Calculations with rVV10, performed in the unnamed code, provide the energy above the bulk, layer spacing and electron affinity of 13 sheets that contain tin, which are shown in the table.

```
crystal	energy above the bulk (J/m²)	layer spacing (Å)	electron affinity (eV)
SnS	0.571	5.76	3.5
SnPbO2	0.512	5.08	3.1
Sn2O3	0.497	6.49	4.0
PtSnSe4	0.471	5.62	4.9
SnTe	0.471	6.49	3.8
SnBiSbTe4	0.431	14.11	4.6
GeSnBi4Te8	0.417	14.08	4.6
Nb2Sn3S10	0.401	5.78	5.8
NbSnSeS3	0.389	5.89	5.7
Sn3TeSe8	0.378	6.24	5.8
Pt2Sn3S10	0.378	5.67	5.1
GeSnBi4S8	0.353	12.58	5.4
Ge3SnI8	0.271	6.96	4.1
```

The values of energy above the bulk span the interval between Ge3SnI8, at 0.271 J/m², and SnS, at 0.571 J/m². As a rule, though not without exceptions, the crystals whose electron affinity is larger are those whose energy above the bulk is lower. A case that does not fit is that of Nb2Sn3S10 and Ge3SnI8. The electron affinity is 5.8 eV for Nb2Sn3S10 and 4.1 eV for Ge3SnI8, and the energy above the bulk is 0.401 J/m² and 0.271 J/m², so the crystal with the larger electron affinity here has the higher energy above the bulk.